The formation energy, density, net spin moment per atom and mean nearest-neighbour distance of 11 crystals that contain titanium are given in the table below. None of these values is measured: each was calculated with PBE in VASP.

| crystal | structure | formation energy (eV/atom) | density (g/cm³) | net moment per atom (μB) | mean nearest-neighbour distance (Å) |
|---|---|---|---|---|---|
| Zr2TiGe | Heusler | -0.201 | 6.54 | 0.00 | 2.920 |
| ZrTiCoSi2 | I-4m2 | -0.609 | 5.47 | 0.24 | 2.484 |
| TiCu | Pmma | -0.066 | 6.43 | 0.19 | 2.642 |
| Ti4Al7Co | Pmmm | -0.406 | 3.94 | 0.11 | 2.721 |
| LaSc2TiO6 | I-42m | -3.076 | 4.99 | 0.10 | 2.119 |
| TiVO4 | I-4m2 | -2.681 | 3.97 | 0.17 | 1.929 |
| Ti2ZnNiO6 | R3 | -2.245 | 5.02 | 0.20 | 1.918 |
| Nd2TiAlO6 | P4/mmm | -3.228 | 6.64 | 0.68 | 2.064 |
| Ti2TaNbO8 | C2/m | -2.841 | 6.04 | 0.12 | 2.011 |
| YTiAl2O6 | I-42m | -2.943 | 4.85 | 0.10 | 1.949 |
| TiAl2GaAs4 | P-4m2 | -0.350 | 4.08 | 0.12 | 2.492 |

The formation energy ranges from -3.228 eV/atom for Nd2TiAlO6 up to -0.066 eV/atom for TiCu. Crystals whose formation energy is higher mostly turn out to have a larger mean nearest-neighbour distance as well. Ti2ZnNiO6 goes against this. Its formation energy is higher than that of LaSc2TiO6 (-2.245 eV/atom against -3.076 eV/atom), yet its mean nearest-neighbour distance is smaller (1.918 Å against 2.119 Å). Taking the 6 crystals that contain oxygen on their own gives a mean formation energy of -2.836 eV/atom, while the rest of the table averages -0.326 eV/atom.